## Calculated volume per atom, formation energy and density of crystals that contain gallium

Below are 11 crystals that contain gallium with their volume per atom, formation energy and density, calculated with PBEsol+D3(BJ) using GPAW 26.7.0. Mean atomic masses were taken from the formulas rather than calculated.

| crystal | structure | mean atomic mass (u) | volume per atom (Å³) | formation energy (eV/atom) | density (g/cm³) |
|---|---|---|---|---|---|
| Ga3SbAsP | P3m1 | 72.8 | 23.3 | -0.1784 | 5.191 |
| GaSe | P6_3mc | 74.3 | 23.2 | -0.5225 | 5.323 |
| AlGaIn2P4 | P-42m | 56.3 | 22.2 | -0.2827 | 4.207 |
| SrAl2GaSi | P-3m1 | 47.9 | 22.1 | -0.2153 | 3.599 |
| AlGa2P3 | Cm | 43.2 | 20.1 | -0.3933 | 3.571 |
| GaAlP2 | P3m1 | 39.7 | 20.1 | -0.4215 | 3.279 |
| KGaSO | Pmm2 | 39.2 | 20.0 | -1.3152 | 3.262 |
| ZnGa2S4 | P-42m | 47.6 | 19.7 | -0.8354 | 4.003 |
| Al2GaP2N | P3m1 | 33.3 | 16.6 | -0.4863 | 3.332 |
| AlGa2N3 | Cmc2_1 | 34.7 | 11.2 | -0.8983 | 5.147 |
| Al5GaN6 | P31m | 24.1 | 10.6 | -1.3525 | 3.780 |

Ordering the crystals by rising volume per atom puts them roughly in order of rising mean atomic mass too. Compare GaAlP2 and ZnGa2S4. The volume per atom is 20.1 Å³ for GaAlP2 and 19.7 Å³ for ZnGa2S4, so GaAlP2 has the larger volume per atom. Still, its mean atomic mass of 39.7 u is lower than the 47.6 u of ZnGa2S4. Ga3SbAsP has the largest volume per atom in the table, at 23.3 Å³. Al5GaN6 has the smallest volume per atom, at 10.6 Å³. The 3 crystals that contain nitrogen have a mean volume per atom of 12.8 Å³, the rest one of 21.3 Å³.